For 6 crystals with the rock-salt structure that contain scandium I calculated the density and volume per atom with PBE, using VASP. The results are in the table. Mean atomic mass is taken from the formula and is not an output of the runs.

```
crystal  mean atomic mass (u)  density (g/cm³)  volume per atom (Å³)
ScS                     38.51            3.594                  17.8
CaSc                    42.52            2.075                  34.0
ScH                     22.98            3.256                  11.7
LuSc                   109.96            6.202                  29.4
ScAl                    35.97            2.632                  22.7
ScSi                    36.52            2.982                  20.3
```

The volume per atom ranges from 11.7 Å³ for ScH to 34.0 Å³ for CaSc. On the whole, the volume per atom is larger where the mean atomic mass is higher. An exception is ScS: its mean atomic mass is higher than that of ScAl (38.51 u against 35.97 u), yet its volume per atom is smaller (17.8 Å³ against 22.7 Å³).